Table of volume per atom and shear modulus for crystals of three elements

The following table holds the volume per atom and shear modulus of 10 crystals of three elements. The values come from calculations in the unnamed code with PBE. Unlike the other columns, the mean atomic mass comes directly from the formula.

```
crystal           volume per atom (Å³)  mean atomic mass (u)  shear modulus (GPa)
TiNbN2 (Fd-3m)                    10.2                 42.20                155.2
HfGeO4 (I4_1/a)                   10.6                 52.52                 89.7
Ta3W2C5 (Immm)                    10.9                 97.06                200.9
Sn3PbO8 (Cmmm)                    13.1                 57.61                 71.7
AlRu4Ge3 (Im-3m)                  13.8                 81.14                 78.1
WMoO6 (P2_1/m)                    14.5                 46.97                 72.0
Sc4Al3Cu (Im-3m)                  19.1                 40.54                 41.5
LaZnPt2 (P4/mmm)                  19.6                148.61                 24.6
Si2GeSn (Pmm2)                    24.7                 61.88                 43.1
InCuSe2 (I-42d)                   25.4                 84.08                 21.7
```

Of all entries, Ta3W2C5 has the highest shear modulus (200.9 GPa) and InCuSe2 the lowest shear modulus (21.7 GPa). As a tendency, the crystals with the larger volumes per atom have the lower shear moduli. The tendency does not hold for Ta3W2C5 compared with TiNbN2. Although the volume per atom of Ta3W2C5 is larger, at 10.9 Å³ against 10.2 Å³, its shear modulus of 200.9 GPa is higher than the 155.2 GPa of TiNbN2.

PBE usually gives volumes slightly larger than measured, and so densities slightly too low.